Crystals of space group R-3m: calculated bulk modulus, density and Young's modulus

Gathered in the table are 13 crystals of space group R-3m, together with their bulk modulus, density and Young's modulus as calculated with UPET 0.3.1 using PET-MAD-S 1.6.

| crystal | bulk modulus (GPa) | density (g/cm³) | Young's modulus (GPa) |
|---|---|---|---|
| K4HgAs2 | 16.04 | 3.155 | 17.65 |
| Ac4LiHgGe2 | 43.90 | 8.622 | 21.55 |
| BaHgF4 | 71.51 | 6.745 | 27.08 |
| Cs2Cd2Br3Cl3 | 30.25 | 4.424 | 39.61 |
| In2TeSe | 45.57 | 6.525 | 47.94 |
| ScInTe2 | 34.98 | 5.678 | 60.09 |
| Ra2SrP2O8 | 69.96 | 6.129 | 61.86 |
| Ca3MgC4N8 | 71.16 | 2.317 | 69.76 |
| ScZrH4 | 89.25 | 4.222 | 152.03 |
| Cu3Pt2 | 181.50 | 14.485 | 200.33 |
| Nb5CN4 | 271.99 | 8.050 | 241.38 |
| YScIn2N4 | 175.57 | 6.847 | 272.64 |
| Y3Sc4N7 | 166.06 | 5.071 | 323.65 |

At one end of the range of bulk moduli stands Nb5CN4 with 271.99 GPa, at the other K4HgAs2 with 16.04 GPa. The data suggest that the bulk modulus is generally higher in crystals whose Young's modulus is higher. One departure from the trend concerns ScInTe2 and BaHgF4. Although the Young's modulus of ScInTe2 is higher, at 60.09 GPa compared with 27.08 GPa, its bulk modulus is lower, 34.98 GPa against 71.51 GPa. Averaged over the 4 crystals that contain nitrogen, the bulk modulus is 171.19 GPa, while the other crystals average 64.77 GPa.